Listed here are 10 point defects in crystals that contain zirconium with their outward shift of the neighbours, density of states near the Fermi level and maximum shift of a host atom, calculated with r2SCAN in VASP 6.6.1.

```
crystal      crystal structure                                               defect  mean outward shift of neighbours (Å)  DOS within 0.4 eV of the Fermi level (states/eV per atom)  max. shift of a host atom (Å)
ZrCr2              cubic Laves                  Zr-on-Cr antisite, cell of 24 atoms                                 0.131                                                       0.85                          0.131
ZrAg                      R-3m                         Zr vacancy, cell of 31 atoms                                -0.086                                                       0.83                          0.605
ZrZn2              cubic Laves                  Zn-on-Zr antisite, cell of 24 atoms                                 0.003                                                       0.73                          0.141
Zr3Ta3Al2C4              P-3m1           Ta vacancy (6-fold site), cell of 35 atoms                                 0.110                                                       0.35                          0.113
ZrHf3N4                 P4/mmm  N vacancy (next to 5 Hf and 1 Zr), cell of 31 atoms                                -0.007                                                       0.30                          0.051
ZrNbCN                     R3m                  Zr-on-Nb antisite, cell of 28 atoms                                 0.024                                                       0.30                          0.038
ZrTiN2                    R-3m                         Ti vacancy, cell of 27 atoms                                 0.120                                                       0.28                          0.127
ZrN                  NiAs type                         Zr vacancy, cell of 35 atoms                                 0.116                                                       0.26                          0.119
ZrTi2CN2                  I4mm   Ti vacancy (next to 4 C and 2 N), cell of 29 atoms                                 0.092                                                       0.26                          0.169
Zr2HfCN2                  P3m1   Zr vacancy (next to 3 C and 3 N), cell of 23 atoms                                 0.103                                                       0.17                          0.137
```

The Zr-on-Cr antisite in ZrCr2 has the largest outward shift of the neighbours, at 0.131 Å, and the Zr vacancy in ZrAg the smallest, at -0.086 Å. Across the table, the maximum shift of a host atom does not predict the outward shift of the neighbours in any clear way.